Distance to the site's neighbours and change in volume per atom across point defects in crystals that contain arsenic

For 11 point defects in crystals that contain arsenic, the distance to the site's neighbours and change in volume per atom were calculated with LDA. The calculations were run in GPAW, and the results are collected in the table below.

\begin{tabular}{lrrrr}
\hline
crystal & crystal structure & defect & mean distance to neighbours (Å) & change in volume (\%) \\
\hline
InAs & Cmc2\_1 & 25\% Te, +1.2\% biaxial strain in the (11-20) plane & 2.84 & 5.25 \\
AlIn2SbAs2 & Imm2 & 25\% Te & 2.80 & 5.57 \\
GaAs & Pa-3 & 6.25\% Te & 2.70 & 1.99 \\
AlGa5As5P & P3m1 & 20\% Te & 2.67 & 5.55 \\
Al4AsP3 & Amm2 & 12.5\% Pb & 2.62 & 3.88 \\
In2AsP & P3m1 & S-doped, cell of 36 atoms & 2.60 & 0.24 \\
Ga5SbAs4 & R3m & Se-doped, cell of 30 atoms & 2.56 & 0.97 \\
Ga3As2P & Imm2 & Se-doped, cell of 30 atoms & 2.53 & 2.08 \\
GaInAs2 & P-4m2 & Si-doped, cell of 32 atoms & 2.45 & -0.39 \\
Ga6AsP5 & Pm & 16.7\% Ge & 2.37 & 0.73 \\
Ga2AsP & P-4m2 & 25\% Si, +1\% biaxial strain in the (001) plane & 2.30 & -3.65 \\
\hline
\end{tabular}

The distance to the site's neighbours ranges from 2.30 Å for Ga2AsP with 25% Si to 2.84 Å for InAs with 25% Te. In general, the distance to the site's neighbours rises with the change in volume per atom, though not in every case. Al4AsP3 with 12.5% Pb and GaAs with 6.25% Te run against this tendency. Al4AsP3 with 12.5% Pb has the larger change in volume per atom (3.88 % against 1.99 %), yet its distance to the site's neighbours is smaller (2.62 Å against 2.70 Å). Se-doped Ga3As2P and S-doped In2AsP form a second exception. Se-doped Ga3As2P has the larger change in volume per atom of the two, at 2.08 % against 0.24 %. Its distance to the site's neighbours, however, is smaller than that of S-doped In2AsP, at 2.53 Å against 2.60 Å.